Calculated mean nearest-neighbour distance and surface energy across films with (001) faces

Here we compare 10 films with (001) faces by their mean nearest-neighbour distance and surface energy. Every value comes from a CHGNet 0.3.0 calculation in the chgnet package.

| crystal | crystal structure | film | mean nearest-neighbour distance (Å) | surface energy (J/m²) |
|---|---|---|---|---|
| Cs2Se(001) | Pnma | 10.7 Å | 3.48 | 0.0 |
| V4GaS8(001) | F-43m | 4.8 Å | 2.27 | 0.2 |
| CoS2(001) | Pa-3 | 10.8 Å | 2.18 | 0.5 |
| Si(001) | I4_1/amd | 4.6 Å | 2.43 | 0.5 |
| HfNbO4(001) | I4_1/a | 5.2 Å | 1.96 | 0.6 |
| ZrO2(001) | P2_1/c | 5.3 Å | 2.01 | 0.8 |
| HfSi(001) | Pnma | 7.8 Å | 2.55 | 1.4 |
| FeNi(001) | Cccm | 8.7 Å | 2.47 | 1.6 |
| Rh(001) | fcc | 5.7 Å | 2.67 | 1.8 |
| Co2Si(001) | Pnma | 13.9 Å | 2.29 | 1.8 |

With a mean nearest-neighbour distance of 2.27 Å against 2.29 Å, V4GaS8(001) and Co2Si(001) look alike, yet their surface energies differ clearly: 0.2 J/m² for V4GaS8(001), 1.8 J/m² for Co2Si(001). We find no obvious pattern linking the mean nearest-neighbour distance to the surface energy across the table.